Formation energy and volume per atom in a set of crystals that contain germanium

Using Quantum ESPRESSO 7.5 at the PBE level, I obtained the formation energy and volume per atom for 10 crystals that contain germanium, as tabulated below.

| crystal | structure | formation energy (eV/atom) | volume per atom (Å³) |
|---|---|---|---|
| ZnGe2O5 | Cmcm | -1.4825 | 11.164 |
| Zr4Ni7Ge6 | Im-3m | -0.6191 | 14.781 |
| GeO2 | P4_32_12 | -1.5947 | 15.781 |
| PdGe | Pnma | -0.4512 | 16.602 |
| PtGe | Pnma | -0.4629 | 16.867 |
| SrCaAl7Ge | P4mm | -0.2324 | 21.648 |
| SrGeTeS6 | P-31m | -0.2862 | 25.630 |
| Si3GeSn2 | P3m1 | 0.1499 | 25.932 |
| Ca2InGe | Fmmm | -0.5137 | 26.038 |
| Si9GeSn6 | R3m | 0.1509 | 26.058 |

Crystals with a higher formation energy tend to have a larger volume per atom as well. An exception is found for SrCaAl7Ge and Ca2InGe: the formation energy of SrCaAl7Ge is higher (-0.2324 eV/atom against -0.5137 eV/atom), yet its volume per atom is smaller (21.648 Å³ against 26.038 Å³). I find the largest volume per atom for Si9GeSn6 and the smallest for ZnGe2O5, at 26.058 Å³ and 11.164 Å³ respectively.